Crystals of space group F-43m, lattice parameter a and band gap

I ran PBE+U calculations in SIESTA 5.4.2 for 10 crystals of space group F-43m, and the table collects their lattice parameter a and band gap.

| crystal | a (Å) | band gap (eV) |
|---|---|---|
| CsNaMnF6 | 8.6119 | 3.2 |
| HfSiO4 | 8.2692 | 5.1 |
| CsKMnF6 | 8.7455 | 3.3 |
| ZrSiO4 | 8.3140 | 5.3 |
| GeCO4 | 7.2190 | 2.5 |
| TiGeO4 | 8.2953 | 4.0 |
| TiSiO4 | 8.0023 | 4.1 |
| SiGeO4 | 7.7899 | 3.6 |
| GeSnO4 | 8.5580 | 1.1 |
| BaSrZrTiO6 | 8.2082 | 2.5 |

Band gap ranges from 1.1 eV for GeSnO4 up to 5.3 eV for ZrSiO4. Band gap does not follow lattice parameter a in any obvious way in these data. The lattice parameter a hardly separates HfSiO4 (8.2692 Å) from BaSrZrTiO6 (8.2082 Å). The band gap does: 5.1 eV against 2.5 eV.